The shear modulus, elastic constant C33, Debye temperature and elastic constant C11 of crystals that contain phosphorus

In the table that follows, 9 crystals that contain phosphorus are listed together with their shear modulus, elastic constant C33, Debye temperature and elastic constant C11, as calculated with PET-OMat-S+D3(BJ) in UPET.

| crystal | shear modulus (GPa) | C33 (GPa) | elastic Debye temperature (K) | C11 (GPa) |
|---|---|---|---|---|
| Ga2AsP (R3m) | 44.1 | 151.3 | 363 | 141 |
| InBSbP (R3m) | 42.4 | 171.6 | 334 | 130 |
| In3As2P (P6_3mc) | 26.2 | 110.5 | 245 | 92 |
| ZrTiCo2P2 (P-4m2) | 104.5 | 335.2 | 559 | 329 |
| Ga4Sb2AsP (I-42m) | 35.8 | 91.5 | 296 | 93 |
| AlGa4P5 (R3m) | 50.1 | 170.0 | 441 | 159 |
| Al2InAsP2 (I-4m2) | 37.4 | 107.1 | 372 | 134 |
| Ga4Sb2AsP (P-4m2) | 35.1 | 91.4 | 293 | 116 |
| Ga2InP3 (P3m1) | 39.8 | 152.0 | 357 | 133 |

The values of the elastic constant C33 extend from 91.4 GPa, obtained for Ga4Sb2AsP (P-4m2), up to 335.2 GPa, obtained for ZrTiCo2P2. As a rule, though not without exceptions, the crystals with the higher shear moduli are also those with the higher elastic constants C33.

Comparison of Ga4Sb2AsP (I-42m) with In3As2P shows a departure from this pattern. The shear modulus of Ga4Sb2AsP (I-42m) is higher (35.8 GPa compared with 26.2 GPa), whereas its elastic constant C33 is lower (91.5 GPa compared with 110.5 GPa). Of the crystals listed, 5 contain arsenic. Their mean elastic constant C33 is 110.4 GPa, against 207.2 GPa for the others.